**Comparison of maximum atomic spin moment and density of states near the Fermi level across point defects in crystals that contain nickel**

Calculations with r2SCAN in the unnamed code gave the maximum atomic spin moment and density of states near the Fermi level of the 14 point defects in crystals that contain nickel shown below.

```
crystal	crystal structure	defect	max. spin moment of an atom (μB)	DOS within 0.4 eV of the Fermi level (states/eV per atom)
In2Ni9Sb	P4/mmm	In-on-Ni antisite (site 4 of 4), cell of 48 atoms	0.27	0.69
InNi3	Cu3Au type	Al-doped, cell of 32 atoms	0.38	0.73
NbNiGe2	P4/nmm	Ni interstitial, cell of 33 atoms	0.44	0.48
Th2Ni17	P6_3/mmc	Th vacancy (20-fold site), cell of 37 atoms	0.87	1.10
Ti3Ni13	P-6m2	16.7% V	0.91	0.80
Ni4PdPt2	R3m	6.25% Al	1.06	0.81
Ni3Pt2Ru	C2/m	16.7% Cu	1.15	0.89
InNi	CsCl type	6.25% Co	1.46	0.46
LiNiP2O7	C2	O vacancy (site 2 of 4), cell of 32 atoms	1.68	0.17
FeCo2Ni	P3m1	Ni vacancy, cell of 35 atoms	2.85	0.76
FeCoNi	P3m1	Zn-doped, cell of 27 atoms	2.90	0.91
FeNi4Pd2Pt	P4mm	Fe-on-Ni antisite (next to 4 Ni, 4 Pd and 4 Pt), cell of 32 atoms	3.36	0.87
Fe2Ni3Pt3	Pmm2	8.33% Pd	3.41	0.59
MnNiP	P-62m	Se-doped, cell of 27 atoms	3.59	0.47
```

Sorting by density of states near the Fermi level gives no consistent order in maximum atomic spin moment.